For 12 crystals of space group R-3m, the shear modulus and elastic constant C12 were calculated with PET-OMat-S using UPET 0.3.1. The results are tabulated below.

| crystal | shear modulus (GPa) | C12 (GPa) |
|---|---|---|
| Li4PCl | 16.27 | 14 |
| Ca3Gd2Mg3 | 12.02 | 21 |
| AuIrTe2 | 24.53 | 46 |
| MgAl4 | 26.45 | 46 |
| Al3Co | 51.28 | 76 |
| CoCu5 | 5.22 | 98 |
| In2Co3 | 35.69 | 100 |
| Zr2Rh3Mo | 68.73 | 120 |
| CoNi2Cu2 | 74.21 | 122 |
| HfAu3 | 27.11 | 130 |
| VMoC2 | 183.62 | 153 |
| NiCuRu2 | 103.62 | 156 |

The shear modulus was highest for VMoC2 (183.62 GPa) and lowest for CoCu5 (5.22 GPa). A higher shear modulus tended to go with a higher elastic constant C12 in this table. AuIrTe2 and CoCu5 were one exception. Although AuIrTe2 had the higher shear modulus (24.53 GPa, against 5.22 GPa for CoCu5), its elastic constant C12 of 46 GPa was lower than the 98 GPa of CoCu5.